In this exercise we look at 13 crystals that contain mercury. Their volume per atom, formation energy and net spin moment per atom were calculated with PBE, using VASP 6.6.1, and are listed in the table.

| crystal | volume per atom (Å³) | formation energy (eV/atom) | net moment per atom (μB) |
|---|---|---|---|
| Mn8Hg4B (Fd-3m) | 18.22 | 0.715 | 2.404 |
| TlCo2Hg3 (Fd-3m) | 19.58 | 0.439 | 0.446 |
| GaNi5Hg2C2 (P4/mbm) | 12.26 | 0.349 | 0.000 |
| CdCo2Hg3 (Cmmm) | 20.37 | 0.260 | 0.000 |
| Tl2Ni9Hg (I4mm) | 13.37 | 0.222 | 0.161 |
| Ca5Cr2Hg (Ibam) | 31.06 | 0.139 | 0.000 |
| InNi3Hg (P6_3/mmc) | 15.43 | 0.046 | 0.000 |
| Ca5Co2Hg (I4/mcm) | 27.53 | −0.061 | 0.251 |
| Mn2HgTe3 (Imm2) | 33.46 | −0.109 | 1.657 |
| Mg3CrAu10Hg2 (Pmm2) | 18.19 | −0.236 | 0.222 |
| Y2Co2Hg (P4/mbm) | 19.86 | −0.250 | 0.257 |
| La3CoNi2Hg (Cmcm) | 22.25 | −0.282 | 0.000 |
| La11Ni4Hg9 (Cmmm) | 26.68 | −0.481 | 0.000 |

For these crystals, the formation energy does not follow the net spin moment per atom in any clear way.